# Computed elastic constant C33 and band gap, crystals of four elements

Below are the elastic constant C33 and band gap for 12 crystals of four elements. All values are my own calculations, done with PBEsol in VASP 6.6.1.

```
crystal	structure	C33 (GPa)	band gap (eV)
AlGaIn2O6	P-6m2	298.22	1.786
Cs2TiAg2Te4	P4_2/mcm	30.05	0.883
BaNa2NCl	P4/mmm	72.48	0.000
GaBiTeO6	P312	177.42	2.175
Al3NiAgIr	P4mm	165.88	0.000
AlIn3SbAs3	P3m1	108.20	0.000
AlGa2InP4	I-42m	123.09	1.438
Al2Ga3InN6	R3	341.27	1.985
ZnIn2SnO6	R3	206.67	1.130
LiAlC2O6	R-3	120.58	4.639
K2BrClO6	R3m	18.49	4.338
ScCdPS	R3m	94.51	1.758
```

Set side by side, the band gaps and elastic constants C33 of these crystals show no clear pattern. Taking only the 4 crystals that contain gallium, I get a mean elastic constant C33 of 235.00 GPa, against 102.11 GPa for all other entries.